### Bulk modulus, elastic constant C33, volume per atom and elastic constant C11 of crystals of space group I-42m

For 7 crystals of space group I-42m, we calculated the bulk modulus, elastic constant C33, volume per atom and elastic constant C11. The calculations used SevenNet-l3i5 and were carried out in SevenNet.

```
crystal	bulk modulus (GPa)	C33 (GPa)	volume per atom (Å³)	C11 (GPa)
Al4CN2O	171.3	251.7	11.1	233
KNa2AsO4	40.3	37.4	15.8	90
HfCu2HgS4	60.8	75.1	21.7	69
LiAg2AsO4	63.8	109.6	13.9	93
Al4CSN2	152.9	223.3	12.7	200
ZrCdCu2Se4	53.5	68.0	25.4	59
TiCdCu2Se4	56.1	68.3	24.2	68
```

The volume per atom is largest for ZrCdCu2Se4 (25.4 Å³) and smallest for Al4CN2O (11.1 Å³). Sorting the crystals by volume per atom gives exactly the reverse of their order by elastic constant C11. There is no exception. Split the table in two. The 3 crystals that contain copper average 23.8 Å³ in volume per atom, and the remaining ones average 13.4 Å³.